**Table of net spin moments per atom for crystals that contain palladium**

The following table gives calculated values for 8 crystals that contain palladium: the net spin moments per atom, obtained with r2SCAN in VASP 6.6.1. These calculations use structures that had already been relaxed with PBEsol. The mean atomic mass is simply worked out from the formula, not obtained from the calculations.

| crystal | structure | mean atomic mass (u) | net moment per atom (μB) |
|---|---|---|---|
| Fe6NiPd | P4/mmm | 63 | 2.262 |
| Fe2CoPd | Pmmm | 69 | 2.013 |
| Fe2Co3Pd | P3m1 | 66 | 1.884 |
| Fe3Co4Pd4Pt | Pmm2 | 85 | 1.533 |
| CoNiPdPt | Pmmm | 105 | 0.960 |
| Ni5Pd2Pt | Cmmm | 88 | 0.632 |
| CoNiPd6 | P4/mmm | 95 | 0.611 |
| CoPd4PtSi3 | Pm | 85 | 0.152 |

There is a general trend in the table. When the mean atomic mass is higher, the net spin moment per atom is in most cases smaller. Not every pair follows the tendency. CoNiPdPt has the higher mean atomic mass (105 u, compared with 85 u for CoPd4PtSi3), yet its net spin moment per atom is larger (0.960 μB, compared with 0.152 μB). The net spin moment per atom ranges from 0.152 μB for CoPd4PtSi3 to 2.262 μB for Fe6NiPd.